# Computed density of states near the Fermi level, defect formation energy and maximum shift of a host atom for point defects in crystals that contain silver

Here we compare 12 point defects in crystals that contain silver by their density of states near the Fermi level, defect formation energy and maximum shift of a host atom. Every value comes from a PBEsol calculation in VASP.

| crystal | crystal structure | defect | DOS within 0.4 eV of the Fermi level (states/eV per atom) | defect formation energy (eV) | max. shift of a host atom (Å) |
|---|---|---|---|---|---|
| Ag3AsO4 | P-43n | Xe interstitial, cell of 33 atoms | 0.231 | 3.481 | 1.00 |
| Ag3O4 | P2_1/c | O interstitial, cell of 29 atoms | 0.373 | 1.136 | 0.89 |
| AgO | P4_2/mmc | O vacancy, cell of 31 atoms | 0.428 | 0.802 | 0.25 |
| LiYAgP2 | Pmmm | Y-on-Li antisite, cell of 30 atoms | 0.348 | 0.600 | 0.23 |
| Cu3Ag2Se4 | P-43m | Cu-on-Ag antisite (site 2 of 2), cell of 36 atoms | 0.636 | -0.625 | 0.16 |
| Mg14AgSb | P-6m2 | Sb-on-Mg antisite (next to 2 Ag and 10 Mg), cell of 32 atoms | 0.395 | -0.442 | 0.12 |
| Al3CuAg | P3m1 | Cu-on-Ag antisite, cell of 30 atoms | 0.302 | -0.416 | 0.12 |
| CaAg | Cmcm | Ca vacancy, cell of 23 atoms | 0.515 | 1.506 | 0.11 |
| Ag3Ir3W4Mo2 | Pm | Ag-on-Ir antisite (next to 2 Ag, 2 Ir, 4 Mo and 4 W), cell of 24 atoms | 0.647 | 1.894 | 0.05 |
| Cu2AgPd | P4/mmm | Pd vacancy, cell of 31 atoms | 0.311 | 1.763 | 0.05 |
| CdAg | CsCl type | Cd-on-Ag antisite, cell of 32 atoms | 0.249 | 0.324 | 0.05 |
| MgZnAg6 | P4/mmm | Zn-on-Mg antisite, cell of 32 atoms | 0.285 | 0.570 | 0.03 |

We find no obvious pattern linking the defect formation energy to the maximum shift of a host atom across the table. On average, the maximum shift of a host atom comes to 0.71 Å for the 3 crystals that contain oxygen and to 0.10 Å for the rest. Between the Zn-on-Mg antisite in MgZnAg6, at 0.03 Å, and the Xe interstitial in Ag3AsO4, at 1.00 Å, lie the maximum shifts of a host atom of all the other crystals.